# Change in volume per atom and maximum atomic spin moment for a set of point defects in crystals that contain oxygen

For each of 9 point defects in crystals that contain oxygen, the table shows the change in volume per atom and maximum atomic spin moment. These figures were computed with PBEsol, using the unnamed plane-wave code.

| crystal | crystal structure | defect | change in volume (%) | max. spin moment of an atom (μB) |
|---|---|---|---|---|
| ZnO | wurtzite | Co-doped, cell of 48 atoms | -0.05 | 2.4 |
| KTaO3 | cubic perovskite | 4.17% N | 0.57 | 0.5 |
| CaSO4 | Cmcm | Ag-doped, cell of 48 atoms | -0.24 | 0.4 |
| CaGe2O5 | P-1 | B-doped, cell of 32 atoms | -1.85 | 0.4 |
| SrTiO3 | cubic perovskite | As-doped, cell of 40 atoms | -0.88 | 0.3 |
| LaN3O6 | R3m | 16.7% C | 0.86 | 0.2 |
| Na3VO4 | I-42m | Sn-doped, +2.4% biaxial strain in the (001) plane, cell of 32 atoms | 2.72 | 0.2 |
| Ti4Bi2O11 | C2/m | P-doped, cell of 34 atoms | 4.57 | 0.1 |
| AlHO2 | Pa-3 | F-doped, cell of 32 atoms | 5.68 | 0.1 |

The change in volume per atom mostly runs against the maximum atomic spin moment. A larger maximum atomic spin moment usually comes with a smaller change in volume per atom. Not every crystal fits. KTaO3 with 4.17% N has the larger maximum atomic spin moment (0.5 μB, against 0.3 μB for As-doped SrTiO3) but the larger change in volume per atom (0.57 %, against -0.88 %). Among these crystals, F-doped AlHO2 has the largest change in volume per atom (5.68 %) and B-doped CaGe2O5 the smallest change in volume per atom (-1.85 %).